Electronic permittivity, transverse speed of sound and volume per atom across a set of crystals of space group C2/m that contain nitrogen

The table below lists the electronic permittivity, transverse speed of sound and volume per atom of 10 crystals of space group C2/m that contain nitrogen. All values were calculated with PBEsol in VASP.

| crystal | electronic relative permittivity | transverse speed of sound (km/s) | volume per atom (Å³) |
|---|---|---|---|
| YSc2Al3N6 | 8.1 | 5.60 | 10.45 |
| Sc3Ga2N5 | 9.7 | 4.86 | 10.54 |
| YAl2InN4 | 7.8 | 4.50 | 10.84 |
| Sc2Ga2InN5 | 9.2 | 4.23 | 10.82 |
| Y2ScGaN4 | 10.2 | 3.95 | 12.53 |
| ScGa2In3N6 | 9.7 | 3.73 | 11.33 |
| CaCd2C3N6 | 4.2 | 2.36 | 13.46 |
| Sr2SiCN4 | 4.0 | 2.30 | 17.68 |
| Ba4Sr2H3N3 | 7.4 | 2.08 | 20.83 |
| K2NaN9 | 2.3 | 1.66 | 18.04 |

When the crystals are compared, those with a larger volume per atom usually show a lower transverse speed of sound, though there may be exceptions. YAl2InN4 departs from this tendency: its volume per atom is larger than that of Sc2Ga2InN5 (10.84 Å³ against 10.82 Å³), yet its transverse speed of sound is higher (4.50 km/s against 4.23 km/s). For the crystals that contain scandium, 5 in total, the mean transverse speed of sound is 4.47 km/s. For the rest it is 2.58 km/s.